## Calculated values of refractive index at 589 nm and extinction coefficient at 589 nm across crystals that contain tin

Using r2SCAN (shifted to the HSE06 gap) as implemented in VASP 6.6.1, we computed the refractive index at 589 nm and extinction coefficient at 589 nm of 15 crystals that contain tin. The table below summarizes these values.

```json
[
  {"crystal": "CdSnP2", "structure": "P-4m2", "refractive index at 589 nm": 3.341, "extinction coefficient at 589 nm": 0.7},
  {"crystal": "Ag2HgSnSe2S2", "structure": "C2", "refractive index at 589 nm": 3.043, "extinction coefficient at 589 nm": 0.6},
  {"crystal": "Ca6SiSnO2", "structure": "P4/mmm", "refractive index at 589 nm": 2.958, "extinction coefficient at 589 nm": 1.4},
  {"crystal": "Ca12SiSn3O4", "structure": "Im-3m", "refractive index at 589 nm": 2.936, "extinction coefficient at 589 nm": 1.5},
  {"crystal": "Ca12Si3SnO4", "structure": "Im-3m", "refractive index at 589 nm": 2.925, "extinction coefficient at 589 nm": 1.4},
  {"crystal": "Mg2Ag4GeSnSe8", "structure": "C2", "refractive index at 589 nm": 2.911, "extinction coefficient at 589 nm": 0.3},
  {"crystal": "MgAg2SnSe4", "structure": "I-4", "refractive index at 589 nm": 2.888, "extinction coefficient at 589 nm": 0.3},
  {"crystal": "Ca3SnO", "structure": "Pm-3m", "refractive index at 589 nm": 2.887, "extinction coefficient at 589 nm": 1.5},
  {"crystal": "ScTaSn2O6", "structure": "Fm-3m", "refractive index at 589 nm": 2.696, "extinction coefficient at 589 nm": 0.0},
  {"crystal": "ZrSnPb2O6", "structure": "P4/mmm", "refractive index at 589 nm": 2.401, "extinction coefficient at 589 nm": 0.0},
  {"crystal": "SnPbO3", "structure": "cubic perovskite", "refractive index at 589 nm": 2.278, "extinction coefficient at 589 nm": 0.0},
  {"crystal": "TiSnCl6", "structure": "Fm-3m", "refractive index at 589 nm": 2.266, "extinction coefficient at 589 nm": 0.0},
  {"crystal": "Si3Sn3N8", "structure": "Pm", "refractive index at 589 nm": 2.162, "extinction coefficient at 589 nm": 0.0},
  {"crystal": "BaSnO3", "structure": "cubic perovskite", "refractive index at 589 nm": 2.026, "extinction coefficient at 589 nm": 0.0},
  {"crystal": "Li8GeSnO8", "structure": "Amm2", "refractive index at 589 nm": 1.694, "extinction coefficient at 589 nm": 0.0}
]
```

Crystals with a higher extinction coefficient at 589 nm tend to have a higher refractive index at 589 nm as well. Compare Ca3SnO with Ag2HgSnSe2S2. The extinction coefficient at 589 nm is higher for Ca3SnO (1.5 against 0.6), but the refractive index at 589 nm of Ca3SnO is lower (2.887 against 3.043). The same kind of exception also appears for Ca12SiSn3O4 and CdSnP2, where the higher extinction coefficient at 589 nm belongs to Ca12SiSn3O4 (1.5 against 0.7) and yet the refractive index at 589 nm of Ca12SiSn3O4 is lower, at 2.936 compared with 3.341 for CdSnP2. For the 4 crystals that contain calcium, the mean refractive index at 589 nm comes to 2.926, against 2.519 for all others. The refractive index at 589 nm ranges from 1.694 for Li8GeSnO8 up to 3.341 for CdSnP2.